**Exercise: band gaps across crystals that contain oxygen**

Using VASP 6.6.1 with mBJ, band gaps were computed for 18 crystals that contain oxygen, and these values make up the table below. These values were computed on structures relaxed beforehand with PBE. Unlike the other columns, the mean atomic mass comes from the chemical formula, not from the calculations.

```
crystal             mean atomic mass (u)  band gap (eV)
AlGa2InO6 (R3)                        38          4.279
Zn3Ga2O6 (R3m)                        39          2.580
YNbO4 (P2_1)                          41          3.706
HfO2 (fluorite)                       70          5.739
HfSiO4 (P-4m2)                        45          4.028
MgGeO3 (C2/m)                         29          4.266
Si2GeO6 (C2)                          25          6.923
RbHf2AlS5O (Amm2)                     65          1.753
Li2ZrWO6 (R3)                         38          4.198
SrCaZr2O6 (P4/mmm)                    41          4.286
ZrSiO4 (I4_1/a)                       31          5.153
MnSiO4 (Cmmm)                         25          1.114
CaTi2PbO6 (Amm2)                      44          3.183
ZrO2 (P2_1/c)                         41          4.606
LiTi2BiO6 (P4/mmm)                    41          2.947
MgTi2ZnO6 (R3)                        28          3.809
CdSnO3 (Pnma)                         56          2.267
NaZr2BiO6 (P4/mmm)                    51          3.248
```

Plotted against each other, band gap and mean atomic mass would show no clear trend in this table. The band gap ranges from 1.114 eV for MnSiO4 up to 6.923 eV for Si2GeO6.